Calculated formation energy and lattice parameter a for crystals of space group I222

I calculated the formation energy and lattice parameter a of 7 crystals of space group I222 with PBE, using VASP, and collected the results in the following table. The mean atomic mass followed from the formula and was therefore not one of the calculated results.

```
crystal,formation energy (eV/atom),a (Å),mean atomic mass (u)
Tm4Fe3Sb8,-0.524,6.14,121
BaAg2SnSe4,-0.737,7.15,98
GaInSe2,-0.434,6.62,86
K4MnZnTe4,-0.826,6.97,79
LiCuAg6O4,-0.360,5.84,65
GaInS2,-0.447,6.39,62
RbNaO6,-0.565,7.15,26
```

Crystals with a higher formation energy tended to have a smaller lattice parameter a. This did not hold for GaInSe2 and Tm4Fe3Sb8. The formation energy of GaInSe2 was higher, -0.434 eV/atom against -0.524 eV/atom, yet its lattice parameter a was larger, 6.62 Å against 6.14 Å.